# Crystals that contain germanium: shear modulus and Debye temperature

For 7 crystals that contain germanium, the shear modulus and Debye temperature below were computed with PBEsol using the unnamed plane-wave code.

| crystal | shear modulus (GPa) | elastic Debye temperature (K) |
|---|---|---|
| Ir3Ge (I4/mcm) | 124.5 | 353 |
| CuAuGe2 (P-3m1) | 29.6 | 226 |
| ThCu2Ge2 (P4/nmm) | 54.1 | 304 |
| ZrTiSi3Ge (C2) | 100.8 | 576 |
| ThRu2Ge2 (I4/mmm) | 75.3 | 337 |
| Ba2ZrGeO6 (Amm2) | 80.0 | 484 |
| Cu2HgGeTeSeS2 (Cm) | 23.9 | 232 |

Broadly, shear modulus and Debye temperature rise together, so a higher shear modulus usually means a higher Debye temperature. Compare Ir3Ge and ZrTiSi3Ge: the shear modulus is 124.5 GPa against 100.8 GPa, so higher for Ir3Ge, but the Debye temperature of Ir3Ge, 353 K, is lower than the 576 K of ZrTiSi3Ge. The highest shear modulus belongs to Ir3Ge (124.5 GPa), the lowest to Cu2HgGeTeSeS2 (23.9 GPa).